# Calculated work function and mean nearest-neighbour distance of films with (110) faces that contain silicon

All work function and mean nearest-neighbour distance values in the following table come from PBEsol calculations in VASP 6.6.1. The table covers 13 films with (110) faces that contain silicon.

| crystal | crystal structure | film | work function (eV) | mean nearest-neighbour distance (Å) |
|---|---|---|---|---|
| WSi2(110) | I4/mmm | 4.5 Å | 4.5 | 2.533 |
| Re2Si(110) | I4/mmm | 10.3 Å | 4.7 | 2.515 |
| NiSiGe(110) | half-Heusler | 3.9 Å | 4.6 | 2.321 |
| NiSi(110) | Pmmn | 6.6 Å | 4.9 | 2.311 |
| Ti2Si3Ge(110) | C222_1 | 11.9 Å | 4.8 | 2.519 |
| CoMoSi(110) | half-Heusler | 5.8 Å | 4.8 | 2.306 |
| FeSi2(110) | – | 8 Å, Fe at the surface | 4.8 | 2.312 |
| W2MoSi6(110) | I4/mmm | 4.5 Å | 4.5 | 2.521 |
| Hf3Ni5Pd2Si5(110) | – | 10 Å, Pd at the surface | 4.7 | 2.376 |
| CrCo2Si(110) | Heusler | 7.9 Å | 4.8 | 2.327 |
| ZrPtSi(110) | half-Heusler | 6.4 Å | 4.0 | 2.528 |
| FeSi(110) | CsCl type | 13.5 Å | 5.0 | 2.332 |
| BeCo2Si(110) | Heusler | 3.8 Å | 5.0 | 2.245 |

In most cases, the crystals whose work function is larger are those whose mean nearest-neighbour distance is smaller. Compare Ti2Si3Ge(110) with NiSiGe(110): with work function values of 4.8 eV and 4.6 eV, the work function of Ti2Si3Ge(110) is larger. Its mean nearest-neighbour distance, however, is larger, at 2.519 Å against 2.321 Å. The mean nearest-neighbour distance ranges from 2.245 Å for BeCo2Si(110) up to 2.533 Å for WSi2(110).